Below are calculated values of the outward shift of the neighbours and gap between filled and empty levels for 15 point defects in crystals that contain sulfur. The method is PBE+D3(BJ), and the program is VASP.

```
crystal	crystal structure	defect	mean outward shift of neighbours (Å)	gap between filled and empty levels (eV)
Al2SeS	P-6m2	Al vacancy (next to 1 Al and 3 S), +1.5% biaxial strain in the (0001) plane, cell of 31 atoms	-0.43	0.00
Zr2Hf2Se7S	Pm	S-on-Hf antisite (next to 6 Se), cell of 24 atoms	-0.06	0.52
In4Te2SeS	P3m1	S-on-Se antisite, cell of 32 atoms	-0.04	0.18
Mo4Se7S	P3m1	Mo vacancy (site 1 of 4), cell of 35 atoms	-0.04	0.00
Mo2SeS3	P3m1	S vacancy (site 3 of 3), cell of 23 atoms	-0.02	0.05
BiSbTe2S	Cm	Sb vacancy (next to 1 S and 5 Te), cell of 29 atoms	-0.02	0.00
ZrHf2S6	R-3	Hf-on-Zr antisite, cell of 36 atoms	-0.02	0.79
W3MoS8	Pmm2	W vacancy (site 3 of 3), cell of 23 atoms	-0.01	0.00
WSeS	P3m1	W vacancy (site 1 of 4), cell of 35 atoms	-0.01	0.00
W4Se3S5	Cm	W vacancy (site 1 of 4), cell of 23 atoms	-0.01	0.09
W3MoSe6S2	Pm	W vacancy (site 1 of 3), cell of 23 atoms	0.00	0.00
Sn2Se3S	P3m1	Se vacancy (site 1 of 3), cell of 23 atoms	0.02	0.14
W4Te3S5	Pm	S-on-W antisite (site 2 of 4), cell of 24 atoms	0.05	0.00
ZrSnSeS3	P3m1	Sn-on-Se antisite, cell of 24 atoms	0.09	0.00
NiPS3	C2/m	S-on-Ni antisite, cell of 30 atoms	0.19	0.05
```

At the top of the range in outward shift of the neighbours stands the S-on-Ni antisite in NiPS3, with 0.19 Å. At the bottom stands the Al vacancy in Al2SeS, with -0.43 Å. Knowing the outward shift of the neighbours of a crystal here says little about its gap between filled and empty levels.